### Calculated transverse speed of sound, volume per atom, elastic constant C13 and formation energy of crystals that contain ruthenium

Below are 16 crystals that contain ruthenium. For each, transverse speed of sound, volume per atom, elastic constant C13 and formation energy were calculated with PET-OMat-S, using UPET 0.3.1.

```
crystal               transverse speed of sound (km/s)  volume per atom (Å³)  C13 (GPa)  formation energy (eV/atom)
NiAg2Ru (P4/mmm)                                   2.0                  15.0        108                      0.4780
Ru4SiPb3 (R3)                                      1.6                  18.1         68                      0.3555
YRu3Pb2 (P6/mmm)                                   2.0                  20.7         93                      0.3012
CoPdRu2 (P4/mmm)                                   3.1                  13.4        178                      0.2233
Co5Ru3 (P-6m2)                                     3.4                  12.2        112                      0.1218
AlRu2Mo3 (P4/mmm)                                  3.1                  14.9        199                     −0.0265
Y4MgScRu2 (R-3m)                                   1.4                  22.8         61                     −0.0871
Ru4GeP (P4mm)                                      3.0                  14.3        161                     −0.1080
Nb2Co3Ru (P6_3/mmc)                                3.0                  13.4        163                     −0.1615
Pt3Ru3W2 (P-6m2)                                   2.8                  14.8        187                     −0.1765
AlGaCu2Rh2Ru2 (P4mm)                               2.7                  13.4        159                     −0.1885
Ga2IrRu (P4/mmm)                                   2.6                  14.0        140                     −0.3619
Ni2IrRuSi8 (P4/mmm)                                2.7                  14.4        134                     −0.3948
Ce2Pt3Ru3B4 (P6/mmm)                               2.6                  13.9        167                     −0.5250
TiGaRu2 (P4/mmm)                                   3.1                  14.2        140                     −0.5778
Sc5RuN6 (P-3m1)                                    4.7                  11.2        146                     −1.5704
```

- Where the volume per atom is larger, the transverse speed of sound is mostly lower.
- AlRu2Mo3 does not follow this. Its volume per atom is larger than that of Ce2Pt3Ru3B4, 14.9 Å³ against 13.9 Å³. Yet its transverse speed of sound is higher: 3.1 km/s against 2.6 km/s.
- Sc5RuN6 has the highest transverse speed of sound in the table, 4.7 km/s. The lowest transverse speed of sound belongs to Y4MgScRu2, with 1.4 km/s.

The calculations say nothing about whether each crystal can be made. Some of them exist only on paper.